### Data memo: density and volume per atom of crystals that contain tungsten

Calculations with PET-OMat-S in UPET gave the density and volume per atom shown below for 10 crystals that contain tungsten. The mean atomic mass is given for reference. It comes from the formula, not from the calculations.

```
crystal              density (g/cm³)  volume per atom (Å³)  mean atomic mass (u)
LiNbWO6 (R3)                   5.730                 12.23                  42.2
HfW2GeO10 (Pmm2)               7.058                 13.09                  55.6
YbWSnO6 (P4mm)                 7.530                 14.01                  63.5
VWSi (half-Heusler)            8.414                 17.29                  87.6
NbWCN (Pm)                    10.700                 11.75                  75.7
NbCrW2AsP (Pm)                11.266                 15.19                 103.1
ZrW2N3 (I4/mmm)               12.736                 10.89                  83.5
CoRuWMo (Pmmm)                13.042                 14.00                 109.9
TaNbW2 (P2/m)                 15.592                 17.08                 160.4
AgIrW2 (Pmm2)                 17.658                 15.70                 166.9
```

The extremes of density are 17.658 g/cm³ for AgIrW2 and 5.730 g/cm³ for LiNbWO6. Sorting by mean atomic mass shows a tendency: a higher mean atomic mass is usually paired with a higher density. Compare VWSi and NbWCN. The mean atomic mass is 87.6 u for VWSi and 75.7 u for NbWCN, and the density is 8.414 g/cm³ for VWSi and 10.700 g/cm³ for NbWCN. The crystal with the higher mean atomic mass thus has the lower density, against the tendency. The heavier atoms of VWSi would raise its density. Its volume per atom of 17.29 Å³, against 11.75 Å³ for NbWCN, lowers it by more. Density being mean atomic mass divided by volume per atom, VWSi ends up the less dense crystal. Averaged over the 3 crystals that contain oxygen, the density is 6.773 g/cm³. Over the remaining crystals it is 12.773 g/cm³.